The table lists the density of states near the Fermi level and Fermi velocity of 8 crystals that contain cadmium, calculated at the MS2 level with VASP 6.6.1.

\begin{tabular}{lrr}
\hline
crystal & DOS within 0.2 eV of the Fermi level (states/eV per atom) & mean Fermi velocity (×10⁵ m/s) \\
\hline
CdO (rock salt) & 0.230 & 2.21 \\
Cd2Pt (antifluorite) & 0.309 & 10.51 \\
Li2MgCd (Heusler) & 0.349 & 9.92 \\
ZrCdCu2 (Heusler) & 0.339 & 5.72 \\
CaCd2 (I4/mmm) & 0.401 & 8.33 \\
CdSnSe2 (P4/mmm) & 0.188 & 7.45 \\
CdSe (rock salt) & 0.234 & 3.46 \\
CdNi2Ru (Heusler) & 0.856 & 2.58 \\
\hline
\end{tabular}

Of all entries, CdNi2Ru shows the highest density of states near the Fermi level, 0.856 states/eV per atom, whereas the density of states near the Fermi level of CdSnSe2, 0.188 states/eV per atom, is the lowest. Within this table, no clear relation between the Fermi velocity and the density of states near the Fermi level is apparent.